Crystals of three elements: calculated formation energy and elastic constant C44

The table below lists the formation energy and elastic constant C44 of 10 crystals of three elements, all calculated with PBEsol in the unnamed plane-wave code.

```
crystal,structure,formation energy (eV/atom),C44 (GPa)
Y3InO,Pm-3m,-1.5353,53
Ti4C3N,Pm-3m,-1.2114,195
ZrHfC,R3m,-0.7016,50
ZrGeN2,P4/mmm,-0.6434,46
ThMn2Ge2,I4/mmm,-0.4916,95
Ga3InN4,P3m1,-0.3822,71
In3NiPd,P3m1,-0.3375,52
InAgSe2,R-3m,-0.3270,12
Ti6AlNi,Pm-3,-0.2184,27
RuWSi,half-Heusler,-0.1731,108
```

In this set, no crystal exceeds RuWSi in formation energy (-0.1731 eV/atom), and none falls below Y3InO (-1.5353 eV/atom). No clear connection between the formation energy and the elastic constant C44 emerges from these data.